### Density and volume per atom computed for crystals of two elements

VASP 6.6.1 was used to calculate the density and volume per atom of 7 crystals of two elements with PBE, and the results were entered in the table.

| crystal | structure | density (g/cm³) | volume per atom (Å³) |
|---|---|---|---|
| TiO2 | P-4m2 | 4.37 | 10.12 |
| Al4Pt | P-6m2 | 5.80 | 17.35 |
| Cd4Sn | P-43m | 6.27 | 30.12 |
| Ge4Sn | I4/m | 6.38 | 21.31 |
| In6As | R-3 | 6.57 | 27.59 |
| Ru5Mo | P-6m2 | 11.79 | 14.11 |
| Ag3Au | Cu3Au type | 12.14 | 17.80 |

Sorting the crystals by volume per atom left their values of density without any clear pattern. The relation used was that density equals mean atomic mass over volume per atom. For masses in u and volumes in Å³, this ratio was multiplied by 1.6605 to obtain g/cm³.